# Calculated band gaps for crystals of three elements

Calculations with MS2 in GPAW 26.7.0 supplied the band gaps for the 13 crystals of three elements listed here. All structures entered the calculations already relaxed, the relaxation having been done with PBEsol. The mean atomic mass in the table is not a result of the calculations. It follows directly from the chemical formula.

```
crystal,structure,band gap (eV),mean atomic mass (u)
Hg3Te2S,P3m1,0.00,148.2
GaInSb2,P3m1,0.00,107.0
RbPbBr3,cubic perovskite,1.62,106.5
InCuAg,I4mm,0.00,95.4
TiAgPd2,Heusler,0.00,92.1
ZrTaSi2,P2_1/m,0.00,82.1
CuSbS2,R-3m,0.00,62.4
ZrHfO4,Pnc2,4.82,55.6
ScInN2,Pm,1.80,46.9
Ca2BrCl3,Pm,5.55,44.4
SrLiP,P6_3/mmc,1.67,41.8
ScInO3,P3m1,2.43,41.6
Al5GaN6,P31m,4.08,24.1
```

Where the mean atomic mass is higher, the band gap is generally smaller. The trend fails for RbPbBr3 against CuSbS2: RbPbBr3 leads in mean atomic mass (106.5 u against 62.4 u), but its band gap is larger (1.62 eV against 0.00 eV).